Volumes per atom of selected crystals of two elements

Below are 8 crystals of two elements with their volumes per atom. The values come from PBE calculations in VASP 6.6.1. The mean atomic mass is fixed by the formula and is not an output of the calculations.

```
crystal           mean atomic mass (u)  volume per atom (Å³)
LiTa3 (P6_3/mmc)                   137                 17.27
WMo2 (P4/nmm)                      125                 15.96
FeGe (CsCl type)                    64                 12.13
MgSe (P1)                           52                 26.89
Al6W (Fmm2)                         49                 17.92
Na2Ru (P4/nmm)                      49                 21.61
CCl2 (P-3m1)                        28                 20.80
Be16H (P1)                           9                  7.67
```

In this table the mean atomic mass and the volume per atom show no clear relation. MgSe has the largest volume per atom in the table (26.89 Å³) and Be16H the smallest (7.67 Å³).